For 8 crystals that contain nitrogen we calculated the band gaps with revPBE+D3(BJ), using GPAW 26.7.0, and collected the results in the table below. The atomic positions and cell shapes were taken from a prior relaxation with PBE. The column with the mean atomic mass was not calculated. It is simply worked out from the chemical formula.

| crystal | mean atomic mass (u) | band gap (eV) |
|---|---|---|
| GeSnN2 (R-3m) | 55 | 0.00 |
| GaInN2 (P3m1) | 53 | 0.26 |
| GaInN2 (Cm) | 53 | 0.41 |
| ZnGeN2 (R-3m) | 42 | 0.74 |
| Ga3AlN4 (P3m1) | 37 | 2.26 |
| Ga3AlN4 (Cm) | 37 | 2.14 |
| MgGeN2 (R-3m) | 31 | 2.32 |
| GaAlN2 (Cm) | 31 | 2.79 |

The band gap ranges from 0.00 eV for GeSnN2 to 2.79 eV for GaAlN2. Across the table, a larger band gap tends to go with a lower mean atomic mass. The 3 crystals that contain aluminium have a mean band gap of 2.40 eV. The others have a mean of 0.75 eV.